Calculated mean nearest-neighbour distance, formation energy and density for crystals that contain scandium

The table lists the mean nearest-neighbour distance, formation energy and density of 10 crystals that contain scandium, as calculated with PET-OMat-S in UPET 0.3.1. Values of the mean atomic mass derive from the formula rather than from the calculations.

```
crystal	structure	mean nearest-neighbour distance (Å)	formation energy (eV/atom)	density (g/cm³)	mean atomic mass (u)
Sc2Al6Ga3InP12	P1	2.398	-0.560	2.951	39.48
ScHfSb	P4/nmm	2.968	-0.649	8.255	115.07
Sc3GaIn4N8	P3m1	2.106	-0.664	5.377	48.50
ScAlAsP	Cc	2.463	-0.684	2.982	44.46
Sc2GaInN4	Pmm2	2.218	-0.870	5.952	41.31
Sc6As2S	C2/m	2.642	-1.077	4.060	50.18
Sc2InN3	P2_1/m	2.250	-1.201	5.681	41.13
ScAl2N3	I-4m2	1.955	-1.441	3.274	23.49
ScAlN2	R3m	1.960	-1.441	3.279	24.99
ScAl2N3	Cm	1.928	-1.486	3.340	23.49
```

Crystals with a higher formation energy tend to have a larger mean nearest-neighbour distance as well. This does not hold for Sc3GaIn4N8 and Sc6As2S. The formation energy of Sc3GaIn4N8 is higher, -0.664 eV/atom against -1.077 eV/atom, while its mean nearest-neighbour distance is smaller, 2.106 Å against 2.642 Å. The highest formation energy in the table is found for Sc2Al6Ga3InP12 (-0.560 eV/atom), the lowest for ScAl2N3 (Cm) (-1.486 eV/atom).